### Outward shift of the neighbours, gap between filled and empty levels, defect formation energy and maximum shift of a host atom in point defects in crystals that contain selenium, calculated values

PBE+D3(BJ) calculations in VASP 6.6.1 supply the outward shift of the neighbours, gap between filled and empty levels, defect formation energy and maximum shift of a host atom for the 8 point defects in crystals that contain selenium of this table.

| crystal | crystal structure | defect | mean outward shift of neighbours (Å) | gap between filled and empty levels (eV) | defect formation energy (eV) | max. shift of a host atom (Å) |
|---|---|---|---|---|---|---|
| BiSb3Te4Se2 | R3m | Sb vacancy (site 1 of 3), cell of 29 atoms | −0.062 | 0.000 | 1.85 | 0.14 |
| GeSnSe3S | P3m1 | S vacancy, cell of 23 atoms | 0.007 | 0.000 | 1.66 | 0.67 |
| Ga3InSe3S | P3m1 | Ga vacancy (next to 1 Ga and 3 Se), cell of 31 atoms | −0.290 | 0.000 | 2.32 | 1.37 |
| Sn2Se3S | Pm | Sn-on-Se antisite (site 2 of 3), cell of 24 atoms | 0.052 | 0.000 | 0.97 | 0.61 |
| GaInSe2 | P-6m2 | Se vacancy (next to 3 Ga), cell of 31 atoms | −0.115 | 0.280 | 3.06 | 0.43 |
| Se5S | C2 | Se-on-S antisite, cell of 36 atoms | 0.058 | 0.635 | 0.02 | 0.07 |
| WSeS | P-6m2 | Se vacancy, cell of 23 atoms | −0.077 | 0.690 | 2.85 | 0.10 |
| W2MoSe2S4 | Cm | Se-on-S antisite (site 1 of 4), cell of 27 atoms | 0.011 | 0.806 | 0.60 | 0.03 |

At 1.37 Å, the maximum shift of a host atom of the Ga vacancy in Ga3InSe3S is the largest in the table. That of the Se-on-S antisite in W2MoSe2S4, at 0.03 Å, is the smallest. Crystals with a larger gap between filled and empty levels tend to have a smaller maximum shift of a host atom, though not in every case. One exception is the Se vacancy in GaInSe2. It has a larger gap between filled and empty levels than the Sb vacancy in BiSb3Te4Se2, 0.280 eV against 0.000 eV, but a larger maximum shift of a host atom, 0.43 Å against 0.14 Å. All defects are treated as neutral. Their energies refer to atoms exchanged with the pure elements.